Calculated density of states near the Fermi level, change in volume per atom and distance to the site's neighbours of point defects in crystals that contain silicon

I've put the density of states near the Fermi level, change in volume per atom and distance to the site's neighbours of 15 point defects in crystals that contain silicon into the table below. The figures come from PBEsol calculations run in VASP.

| crystal | crystal structure | defect | DOS within 0.4 eV of the Fermi level (states/eV per atom) | change in volume (%) | mean distance to neighbours (Å) |
|---|---|---|---|---|---|
| WSi2 | I4/mmm | 5.56% Bi | 0.2 | 3.8 | 2.7329 |
| WMoSi3Ge | P4mm | 8.33% In, +0.75% biaxial strain in the (001) plane | 0.2 | 1.5 | 2.7078 |
| AlIr2Si2 | P-3m1 | 25% Cu | 0.3 | -0.4 | 2.5342 |
| Co3NiSi4 | R3 | 12.5% Al | 0.3 | 1.1 | 2.5521 |
| TaSi2 | P6_422 | 16.7% Ge | 0.3 | 1.7 | 2.8615 |
| TiSi2 | Cmcm | 25% Ga | 0.3 | 3.1 | 2.7666 |
| Ti3SiC2 | P6_3/mmc | 25% N | 0.3 | -1.5 | 2.1040 |
| Nb2Si3C5 | R3m | 25% Ta | 0.3 | 0.1 | 2.0539 |
| TaSiC2 | P3m1 | 11.1% B | 0.4 | -1.7 | 1.7671 |
| Co2NiPtSi4 | Pm | 25% Al | 0.4 | 1.8 | 2.4893 |
| TiTaSi4 | P2_1/m | 6.25% Bi | 0.5 | 4.6 | 2.7804 |
| HfTi3Si4 | Pm | 25% Al | 0.5 | 3.3 | 2.6487 |
| MoSiC2 | P-4m2 | Ga-doped, cell of 32 atoms | 0.6 | -0.3 | 2.0501 |
| HfCo2Si2 | I4/mmm | 10% In | 0.6 | 3.3 | 2.4310 |
| YTiSi | P4/nmm | 25% Al | 1.2 | 2.2 | 2.8831 |

Broadly, the larger the change in volume per atom, the larger the distance to the site's neighbours, though the rule is not strict. The trend breaks down for HfCo2Si2 with 10% In and WMoSi3Ge with 8.33% In. Although HfCo2Si2 with 10% In has the larger change in volume per atom of the two (3.3 % and 1.5 %), its distance to the site's neighbours is smaller than that of WMoSi3Ge with 8.33% In (2.4310 Å and 2.7078 Å). The distance to the site's neighbours ranges from 1.7671 Å for TaSiC2 with 11.1% B up to 2.8831 Å for YTiSi with 25% Al. Averaged over the 4 crystals that contain carbon, the distance to the site's neighbours is 1.9938 Å. For the others it is 2.6716 Å.